Computed values: work function and surface energy of films that contain tungsten

Each row is one of 6 films that contain tungsten. The work function and surface energy come from calculations with PBEsol. The program was VASP.

| crystal | crystal structure | film | work function (eV) | surface energy (J/m²) |
|---|---|---|---|---|
| NbWSi3Ge(010) | Amm2 | 4.6 Å | 4.35 | 2.175 |
| WSiGe(110) | I4mm | 9.2 Å | 4.44 | 2.219 |
| AlWMo(100) | I4mm | 4.8 Å | 4.05 | 3.141 |
| RuWO4(010) | Cmmm | 10.3 Å | 5.25 | 1.216 |
| TaW2C3(11-20) | P-6m2 | 4.4 Å | 4.44 | 3.794 |
| TiAl5AgW2(010) | Fmm2 | 13.5 Å | 4.49 | 1.833 |

Crystals with a higher surface energy tend to have a smaller work function. The rule is not strict. TaW2C3(11-20) and NbWSi3Ge(010) break the pattern. With 3.794 J/m² against 2.175 J/m², TaW2C3(11-20) has the higher surface energy. Its work function of 4.44 eV is larger than the 4.35 eV of NbWSi3Ge(010). The surface energy ranges from 1.216 J/m² for RuWO4(010) to 3.794 J/m² for TaW2C3(11-20).